The table holds the density and volume per atom of 9 crystals that contain nickel. All values are my own calculations with MACE-MPA-0, run in MACE.

```
crystal             density (g/cm³)  volume per atom (Å³)
CoNi (P4/mmm)                 8.909                 10.96
CaNiSi2O6 (C2/c)              3.665                 11.37
AlNi (P2_13)                  5.796                 12.27
Al4Ni3 (C2/m)                 5.372                 12.54
CoNi5Ir2Si8 (Pm)              7.871                 12.68
Al5NiCu4 (Cm)                 5.405                 13.76
NiIr3 (Cu3Au type)           19.116                 13.80
Ti2Al5Ni (P2)                 3.908                 15.37
GaNi2Sb (Pmn2_1)              8.248                 15.55
```

The highest density here belongs to NiIr3, at 19.116 g/cm³. At the other end is CaNiSi2O6, with 3.665 g/cm³. There is no clear tendency linking the density to the volume per atom among these crystals. Density equals mean atomic mass over volume per atom. In u and Å³ this ratio times 1.6605 is the density in g/cm³.